This table gives calculated values of the surface energy, net spin moment per atom, mean nearest-neighbour distance and work function for 12 films that contain iron. The calculations used PBE and were carried out in GPAW.

| crystal | crystal structure | film | surface energy (J/m²) | net moment per atom (μB) | mean nearest-neighbour distance (Å) | work function (eV) |
|---|---|---|---|---|---|---|
| Fe3Pt(111) | Cu3Au type | 6.5 Å | 1.91 | 2.27 | 2.631 | 4.83 |
| Fe2Ni(001) | I4/mmm | 22.2 Å | 2.48 | 1.96 | 2.497 | 4.62 |
| FeGe(10-10) | P6/mmm | 15.8 Å | 1.33 | 0.77 | 2.451 | 4.47 |
| Fe2As(100) | P4/nmm | 5.5 Å | 1.37 | 1.62 | 2.450 | 4.53 |
| FeCo(110) | CsCl type | 12.1 Å | 2.30 | 2.27 | 2.437 | 4.84 |
| LiFeAs(100) | P4/nmm | 3.8 Å | 1.01 | 0.72 | 2.436 | 4.14 |
| FeNi(110) | P4/nmm | 3.5 Å | 2.27 | 1.83 | 2.423 | 4.54 |
| Fe3Si(110) | Fm-3m | 5.9 Å | 2.20 | 1.55 | 2.420 | 4.77 |
| FeCl2(100) | rutile | 8.9 Å | 0.00 | 1.33 | 2.416 | 5.74 |
| Fe2Co(110) | Cmme | 5.8 Å | 2.54 | 2.43 | 2.393 | 4.28 |
| Fe3Ni2(0001) | R-3m | 12.3 Å | 2.23 | 1.93 | 2.388 | 3.80 |
| Fe2Si(10-10) | P-3m1 | 10.2 Å | 2.14 | 1.03 | 2.370 | 4.61 |

Of all the entries, FeCl2(100) shows the largest work function (5.74 eV), while Fe3Ni2(0001) shows the smallest work function (3.80 eV). Within this table, the mean nearest-neighbour distance and the work function show no clear relation to each other. FeNi(110) and FeCl2(100) have nearly the same mean nearest-neighbour distance, 2.423 Å and 2.416 Å, yet their work functions differ clearly, at 4.54 eV and 5.74 eV.